Crystals that contain magnesium, calculated density, volume per atom, maximum zone-centre phonon frequency without LO shift and minimum optical phonon frequency

Density, volume per atom, maximum zone-centre phonon frequency without LO shift and minimum optical phonon frequency were calculated for 7 crystals that contain magnesium with revPBE+D3 in SIESTA and are collected below.

| crystal | density (g/cm³) | volume per atom (Å³) | max. phonon at Γ, no LO shift (cm⁻¹) | min. optical phonon at Γ (cm⁻¹) |
|---|---|---|---|---|
| MgHg2Te2Se (P3m1) | 6.5 | 32.3 | 299 | 12.59 |
| MgCd2Te2Se (P3m1) | 5.0 | 32.0 | 305 | 17.54 |
| MgAgP (Pnma) | 5.1 | 17.6 | 329 | 17.67 |
| MgZn2Te2Se (P3m1) | 4.8 | 28.5 | 325 | 31.74 |
| MgSiAs2 (I-42d) | 3.6 | 23.5 | 403 | 77.60 |
| MgZnO2 (Pmn2_1) | 4.1 | 12.4 | 534 | 100.69 |
| MgSiN2 (I-42d) | 3.1 | 10.7 | 875 | 300.23 |

Crystals with a higher minimum optical phonon frequency mostly have a lower density. MgAgP vs MgCd2Te2Se: the minimum optical phonon frequency of MgAgP is higher (17.67 cm⁻¹ vs 17.54 cm⁻¹), its density higher (5.1 g/cm³ vs 5.0 g/cm³). Contrary to the trend. The highest density belongs to MgHg2Te2Se (6.5 g/cm³) and the lowest to MgSiN2 (3.1 g/cm³). The 3 crystals that contain selenium average 5.4 g/cm³ in density. The others average 4.0 g/cm³.